We calculated the mean nearest-neighbour distance, band gap and effective hole mass of 10 crystals of space group Cm with r2SCAN, using the unnamed plane-wave code. The results are collected in the table. The column for mean atomic mass came from the formula alone, not from the calculations.

\begin{tabular}{lrrrr}
\hline
crystal & mean nearest-neighbour distance (Å) & band gap (eV) & hole mass (mₑ) & mean atomic mass (u) \\
\hline
Al2InB3As6 & 2.1949 & 0.4 & 0.2 & 54.2 \\
Ga5BP6 & 2.1977 & 1.5 & 0.3 & 45.4 \\
Zn3HgSe4 & 2.4796 & 1.0 & 0.3 & 89.1 \\
Cd6Te3Se2S & 2.6691 & 1.0 & 0.3 & 103.9 \\
AlGa3B2P6 & 2.1340 & 1.2 & 0.3 & 37.0 \\
Y7AlN8 & 2.1587 & 1.5 & 0.5 & 47.6 \\
Na3Y3Se5S & 2.8617 & 2.3 & 0.5 & 63.6 \\
Y3Ga2InN6 & 2.1976 & 1.7 & 0.7 & 50.4 \\
PbSb2S3O3 & 2.2108 & 2.3 & 1.3 & 66.1 \\
AlIn3O6 & 1.9918 & 1.8 & 1.5 & 46.7 \\
\hline
\end{tabular}

Taking only the 3 crystals that contain boron gave a mean band gap of 1.0 eV. The other crystals averaged 1.7 eV. Crystals with a larger band gap mostly had a larger effective hole mass as well, though not in every case. An exception to this was found in Na3Y3Se5S compared with Y3Ga2InN6: 2.3 eV against 1.7 eV for the band gap, which is larger for Na3Y3Se5S, but 0.5 mₑ against 0.7 mₑ for the effective hole mass, which is smaller for Na3Y3Se5S.